Calculated density and mean nearest-neighbour distance of crystals that contain niobium

The table below lists the density and mean nearest-neighbour distance of 15 crystals that contain niobium, which I calculated with r2SCAN+SOC in the unnamed code. The mean atomic mass in the table is not a result of the calculations but follows directly from the chemical formula.

<table>
<tr><th>crystal</th><th>structure</th><th>mean atomic mass (u)</th><th>density (g/cm³)</th><th>mean nearest-neighbour distance (Å)</th></tr>
<tr><td>NbAlC</td><td>P4/nmm</td><td>44</td><td>5.591</td><td>2.05</td></tr>
<tr><td>NbSiC</td><td>P4/nmm</td><td>44</td><td>6.188</td><td>1.96</td></tr>
<tr><td>NbSiAs</td><td>P4/nmm</td><td>65</td><td>6.693</td><td>2.61</td></tr>
<tr><td>Nb3AlC2</td><td>P6_3/mmc</td><td>55</td><td>6.787</td><td>2.31</td></tr>
<tr><td>NbC</td><td>WC type</td><td>52</td><td>7.509</td><td>2.27</td></tr>
<tr><td>Nb4C3N</td><td>Fmm2</td><td>53</td><td>7.689</td><td>2.25</td></tr>
<tr><td>ZrNb3N4</td><td>Pmm2</td><td>53</td><td>8.059</td><td>2.21</td></tr>
<tr><td>Nb4MoC2N3</td><td>P-6m2</td><td>53</td><td>8.148</td><td>2.22</td></tr>
<tr><td>NbN</td><td>NiAs type</td><td>53</td><td>8.331</td><td>2.21</td></tr>
<tr><td>Nb3In</td><td>Pm-3n</td><td>98</td><td>8.736</td><td>2.73</td></tr>
<tr><td>TaNb6</td><td>I4/mmm</td><td>105</td><td>9.715</td><td>2.86</td></tr>
<tr><td>TiTa2NbN4</td><td>Pmm2</td><td>70</td><td>11.008</td><td>2.20</td></tr>
<tr><td>Nb3Au</td><td>Pm-3n</td><td>119</td><td>11.155</td><td>2.68</td></tr>
<tr><td>Ta2NbVN4</td><td>Pmm2</td><td>70</td><td>11.341</td><td>2.17</td></tr>
<tr><td>TaNbN2</td><td>P4/mmm</td><td>75</td><td>11.742</td><td>2.20</td></tr>
</table>

TaNbN2 has the highest density in the table, at 11.742 g/cm³, while the lowest density, 5.591 g/cm³, belongs to NbAlC. The mean atomic mass and the density mostly rise together in this table: a higher mean atomic mass usually goes with a higher density. This does not hold for NbSiAs and ZrNb3N4. Although the mean atomic mass of NbSiAs is higher (65 u compared with 53 u), its density of 6.693 g/cm³ is lower than the 8.059 g/cm³ of ZrNb3N4. I attribute the lower density of NbSiAs to the space its atoms occupy. Its volume per atom is 16.202 Å³, while that of ZrNb3N4 is 10.971 Å³, and this difference more than offsets the higher mean atomic mass of NbSiAs. Averaged over the 4 crystals that contain tantalum, the density is 10.951 g/cm³. For the remaining crystals, the mean is 7.717 g/cm³.

Whether all of these crystals can be prepared is not something these calculations show. Several exist only as hypothetical structures.